### Computed values for crystals with the Heusler structure: minimum optical phonon frequency, lattice parameter a and formation energy

For 8 crystals with the Heusler structure I ran PBEsol calculations in GPAW 26.7.0. The table shows the resulting minimum optical phonon frequency, lattice parameter a and formation energy.

| crystal | min. optical phonon at Γ (cm⁻¹) | a (Å) | formation energy (eV/atom) |
|---|---|---|---|
| NaLi2Sb | 140 | 6.777 | −0.5894 |
| ZnAg2Sn | 77 | 6.627 | 0.0890 |
| Ta2CdMo | 115 | 6.521 | 0.2600 |
| LiSc2Rh | 152 | 6.493 | −0.5320 |
| LiGa2Au | 114 | 6.313 | −0.3504 |
| Co2CuSn | 193 | 5.858 | 0.0351 |
| Al2CoIr | 203 | 5.848 | −0.7626 |
| CrBe2Co | 232 | 5.307 | −0.0541 |

CrBe2Co has the highest minimum optical phonon frequency in the table at 232 cm⁻¹, and ZnAg2Sn has the lowest minimum optical phonon frequency at 77 cm⁻¹. I see a tendency for a higher minimum optical phonon frequency to come with a smaller lattice parameter a, with a few entries that don't follow it. I'd point to NaLi2Sb and LiGa2Au as one exception. The minimum optical phonon frequency is 140 cm⁻¹ for NaLi2Sb and 114 cm⁻¹ for LiGa2Au, while the lattice parameter a is 6.777 Å for NaLi2Sb and 6.313 Å for LiGa2Au, so the lattice parameter a of NaLi2Sb is larger despite its higher minimum optical phonon frequency. I get a mean minimum optical phonon frequency of 209 cm⁻¹ for the 3 crystals that contain cobalt and 120 cm⁻¹ for all others.